## Computed volume per atom and density for a set of crystals that contain zinc

For 10 crystals that contain zinc, the volume per atom and density were calculated with PW91+U using VASP, and the results are collected in the table below. Note on the mean atomic mass: it follows from the composition and is not an output of the calculations.

```
crystal	volume per atom (Å³)	mean atomic mass (u)	density (g/cm³)
MgZnSn2O6 (R3)	11.56	42.31	6.076
Zn3NCl3 (Pm-3m)	16.05	45.21	4.679
CaZnPI (R3m)	28.45	65.83	3.843
SrZnSn2O6 (R3)	13.11	48.64	6.163
ZnCdSn2O6 (R3)	12.44	51.12	6.826
MgZnSeS (Pmm2)	23.07	50.18	3.612
Cu2ZnSnSe4 (I-4)	23.90	78.38	5.446
CaZnIN (R3m)	19.55	61.59	5.231
ZnHgTeSe (P3m1)	29.83	118.14	6.576
CaZnAsI (R3m)	30.87	76.82	4.133
```

Crystals with a higher mean atomic mass generally have a larger volume per atom as well, although the trend is not without exceptions. Compare ZnCdSn2O6 with Zn3NCl3: the former has the higher mean atomic mass, at 51.12 u against 45.21 u, but its volume per atom of 12.44 Å³ is smaller than the 16.05 Å³ of Zn3NCl3.